Results for crystals of space group P4/mmm: elastic constant C13, minimum optical phonon frequency and maximum zone-centre phonon frequency without LO shift

For 10 crystals of space group P4/mmm, the elastic constant C13, minimum optical phonon frequency and maximum zone-centre phonon frequency without LO shift were calculated with PET-OMat-S, using UPET, and are collected in the following table.

```
crystal    C13 (GPa)  min. optical phonon at Γ (cm⁻¹)  max. phonon at Γ, no LO shift (cm⁻¹)
Ba2AlPSe6         32                          -310.06                                234.24
ScAl2InN4        144                          -132.39                                727.66
TaAl6W           114                            76.23                                339.67
Al3CdNi12        148                            78.82                                328.93
Mn3Fe2Ni5        107                            82.66                                257.27
Y2GaAg            56                            89.85                                147.52
TiAlRh2          158                           125.06                                358.09
CoPt              97                           150.99                                205.79
TiMo3            151                           173.64                                287.52
FeNi             141                           203.29                                283.50
```

A tendency can be seen for the maximum zone-centre phonon frequency without LO shift to be higher where the elastic constant C13 is higher. Against this tendency, TiMo3 has a higher elastic constant C13 than ScAl2InN4 (151 GPa against 144 GPa) and still a lower maximum zone-centre phonon frequency without LO shift (287.52 cm⁻¹ against 727.66 cm⁻¹). The elastic constant C13 ranges from 32 GPa for Ba2AlPSe6 to 158 GPa for TiAlRh2. A remark on the phonon table: imaginary frequencies are shown as negative numbers. Such a frequency is taken to mean that the structure is not stable as it stands.